Here we compare 14 crystals that contain silver by their formation energy, bulk modulus and Young's modulus. All values come from calculations with MACE-MPA-0 in MACE.

```
crystal       structure  formation energy (eV/atom)  bulk modulus (GPa)  Young's modulus (GPa)
CuAgO              Cmme                      −0.354                  70                     12
Na3Tl2Ag3Se4         Cm                      −0.526                  18                     16
Y3Ag2            P4/mbm                      −0.238                  49                     25
NaGa2AgSe4          I-4                      −0.661                  38                     31
Mg12In2CdAg      I4/mmm                      −0.077                  39                     43
Ca2Ag2SbAs         Pmm2                      −0.650                  40                     48
Ag2Hg4Pd3          Fmm2                      −0.064                  82                     56
AlAg6Sn            Pmm2                      −0.031                  74                     57
Li2AgP         P6_3/mmc                      −0.497                  53                     63
Ga2FeAg            Amm2                       0.077                  87                     65
AgSe3             Im-3m                       0.031                  61                     71
FeAgAs           P4/nmm                      −0.019                 110                     79
In2NiAg            P2/m                      −0.059                  73                     80
Ni2AgSn         Heusler                      −0.045                 132                     87
```

When we move to crystals whose formation energy is higher, the bulk modulus mostly becomes higher too. AgSe3 runs against this tendency: its formation energy is higher than that of Ag2Hg4Pd3 (0.031 eV/atom against −0.064 eV/atom), yet its bulk modulus is lower (61 GPa against 82 GPa).

Another exception comes from Mg12In2CdAg and Li2AgP. The formation energy of Mg12In2CdAg is higher (−0.077 eV/atom versus −0.497 eV/atom), yet Mg12In2CdAg has a lower bulk modulus than Li2AgP, with 39 GPa compared with 53 GPa. Of all entries, Ga2FeAg has the highest formation energy, at 0.077 eV/atom, and NaGa2AgSe4 the lowest formation energy, at −0.661 eV/atom.